### Calculated work function and density of states near the Fermi level of films with (111) faces

In what follows, 9 films with (111) faces are compared by their work function and density of states near the Fermi level, all calculated with LDA in Quantum ESPRESSO 7.5. All structures had first been relaxed with PBE.

```json
[
  {"crystal": "NiSi2(111)", "crystal structure": "fluorite", "film": "18.9 Å", "work function (eV)": 4.74, "DOS within 0.2 eV of the Fermi level (states/eV per atom)": 0.32},
  {"crystal": "Cu(111)", "crystal structure": "–", "film": "8 Å, Cu at the surface", "work function (eV)": 5.15, "DOS within 0.2 eV of the Fermi level (states/eV per atom)": 0.34},
  {"crystal": "CoSi2(111)", "crystal structure": "fluorite", "film": "18.6 Å", "work function (eV)": 5.28, "DOS within 0.2 eV of the Fermi level (states/eV per atom)": 0.49},
  {"crystal": "Ru(111)", "crystal structure": "fcc", "film": "17.6 Å", "work function (eV)": 5.33, "DOS within 0.2 eV of the Fermi level (states/eV per atom)": 1.23},
  {"crystal": "Ir2P(111)", "crystal structure": "antifluorite", "film": "19.4 Å", "work function (eV)": 5.33, "DOS within 0.2 eV of the Fermi level (states/eV per atom)": 0.38},
  {"crystal": "Co3Cu2(111)", "crystal structure": "–", "film": "10 Å, Cu at the surface", "work function (eV)": 5.36, "DOS within 0.2 eV of the Fermi level (states/eV per atom)": 0.86},
  {"crystal": "FePd3(111)", "crystal structure": "Cu3Au type", "film": "11.2 Å", "work function (eV)": 5.36, "DOS within 0.2 eV of the Fermi level (states/eV per atom)": 1.00},
  {"crystal": "CuAu(111)", "crystal structure": "–", "film": "8 Å, Au at the surface", "work function (eV)": 5.38, "DOS within 0.2 eV of the Fermi level (states/eV per atom)": 0.28},
  {"crystal": "Au(111)", "crystal structure": "fcc", "film": "12.0 Å", "work function (eV)": 5.63, "DOS within 0.2 eV of the Fermi level (states/eV per atom)": 0.32}
]
```

The density of states near the Fermi level ranges from 0.28 states/eV per atom for CuAu(111) to 1.23 states/eV per atom for Ru(111). Across these crystals, the density of states near the Fermi level does not follow the work function in any evident way. Similar in work function (5.33 eV and 5.36 eV), the crystals Ir2P(111) and FePd3(111) nonetheless differ markedly in density of states near the Fermi level, at 0.38 states/eV per atom and 1.00 states/eV per atom.